Calculated Fermi velocity, lattice parameter a and density of states near the Fermi level across crystals with the rock-salt structure

We compute the Fermi velocity, lattice parameter a and density of states near the Fermi level of 11 crystals with the rock-salt structure with r2SCAN+SOC, using the unnamed code, and collect the results in the table.

| crystal | mean Fermi velocity (×10⁵ m/s) | a (Å) | DOS within 0.2 eV of the Fermi level (states/eV per atom) |
|---|---|---|---|
| VN | 4.365 | 4.10 | 0.83 |
| TiN | 7.306 | 4.23 | 0.41 |
| WN | 7.617 | 4.33 | 0.66 |
| WC | 7.374 | 4.36 | 0.53 |
| TaC | 9.938 | 4.46 | 0.30 |
| NbC | 8.422 | 4.48 | 0.35 |
| GaP | 8.109 | 5.12 | 0.51 |
| ScS | 7.468 | 5.21 | 0.51 |
| GaAs | 9.261 | 5.33 | 0.50 |
| GaSb | 11.793 | 5.74 | 0.48 |
| ScTe | 5.599 | 5.89 | 0.75 |

The Fermi velocity ranges from 4.365 ×10⁵ m/s for VN to 11.793 ×10⁵ m/s for GaSb. A higher density of states near the Fermi level tends to go with a lower Fermi velocity in this set.

One exception involves GaP and TiN. The density of states near the Fermi level of GaP is higher (0.51 states/eV per atom against 0.41 states/eV per atom), but its Fermi velocity is higher (8.109 ×10⁵ m/s against 7.306 ×10⁵ m/s). Averaged over the 3 crystals that contain gallium, the Fermi velocity comes to 9.721 ×10⁵ m/s, against 7.261 ×10⁵ m/s for the rest.